**Table: density of states near the Fermi level and maximum atomic spin moment of crystals of space group I4mm**

This table holds the calculated density of states near the Fermi level and maximum atomic spin moment of 8 crystals of space group I4mm. The calculations were done in VASP at the AM05 level. Before these calculations, all structures were relaxed with PBEsol. No calculation is involved in the mean atomic mass. It is fixed by the formula.

```
crystal    DOS within 0.2 eV of the Fermi level (states/eV per atom)  max. spin moment of an atom (μB)  mean atomic mass (u)
LuVCd                                                          1.044                              2.38                112.77
HfRuPb2O6                                                      0.325                              1.38                 79.00
CoNi2Mo2                                                       1.079                              1.11                 73.64
Fe2CoNi2                                                       0.967                              2.42                 57.60
Fe4Ni3                                                         0.824                              2.53                 57.07
HfTi3CrN5                                                      0.370                              2.33                 44.41
Ti3CrMoN5                                                      0.445                              2.21                 36.16
ZrTi3CrN5                                                      0.373                              2.35                 35.69
```

Knowing the density of states near the Fermi level of a crystal here does not tell you much about its maximum atomic spin moment. The largest maximum atomic spin moment in the table belongs to Fe4Ni3, with 2.53 μB, and the smallest to CoNi2Mo2, with 1.11 μB.